We computed band gaps with PBE in Elk for 6 crystals of space group P3m1 that contain carbon, and the table gives the results. The formula alone gives the mean atomic mass, so that column does not depend on the calculations.

```json
[
  {"crystal": "SiC", "mean atomic mass (u)": 20.0, "band gap (eV)": 1.8},
  {"crystal": "Sc2CS", "mean atomic mass (u)": 33.5, "band gap (eV)": 1.3},
  {"crystal": "SiPbC2", "mean atomic mass (u)": 64.8, "band gap (eV)": 0.6},
  {"crystal": "TiTaNbC3", "mean atomic mass (u)": 59.6, "band gap (eV)": 0.0},
  {"crystal": "TaWC2", "mean atomic mass (u)": 97.2, "band gap (eV)": 0.0},
  {"crystal": "Nb2WCN2", "mean atomic mass (u)": 68.3, "band gap (eV)": 0.0}
]
```

For most of these crystals, a higher mean atomic mass goes along with a smaller band gap. Look at SiPbC2 and TiTaNbC3 to see that the rule is not strict: SiPbC2 has a higher mean atomic mass (64.8 u against 59.6 u), but a larger band gap (0.6 eV against 0.0 eV).